**Table of Young's modulus, longitudinal speed of sound, bulk modulus and formation energy, crystals that contain lanthanum**

This table holds calculated Young's modulus, longitudinal speed of sound, bulk modulus and formation energy for 12 crystals that contain lanthanum. The method was PET-OMat-S, and the program was UPET.

```
crystal,structure,Young's modulus (GPa),longitudinal speed of sound (km/s),bulk modulus (GPa),formation energy (eV/atom)
La3Ni2,R-3,19.33,2.736,43.0,-0.26
LiLaAg,P-6m2,27.09,2.964,36.6,-0.15
LaPb3,Cu3Au type,47.06,2.581,44.3,-0.44
LaInRh2Bi,I4mm,48.69,3.301,79.4,-0.44
La2Ga3In9,Cm,56.17,3.315,46.9,-0.26
La3CoBr3,Pm-3m,60.47,3.757,45.0,-1.25
NaLi2LaBi2,P-3m1,60.98,3.270,32.7,-0.69
LaGa3,Cu3Au type,73.59,3.898,59.9,-0.48
ThLa2Cd3Ir3,Amm2,81.80,3.462,95.3,-0.57
LaLuFe4,F-43m,89.82,3.666,75.7,-0.01
La5As4P,Immm,92.94,4.417,64.1,-1.56
LaYCo6Sn4,P6/mmm,171.88,5.038,116.3,-0.15
```

The Young's modulus spans from 19.33 GPa for La3Ni2 to 171.88 GPa for LaYCo6Sn4. A higher Young's modulus usually goes with a higher longitudinal speed of sound in this table. Compare NaLi2LaBi2 and La2Ga3In9. NaLi2LaBi2 has the higher Young's modulus, 60.98 GPa against 56.17 GPa. Its longitudinal speed of sound, 3.270 km/s, is still lower than the 3.315 km/s of La2Ga3In9.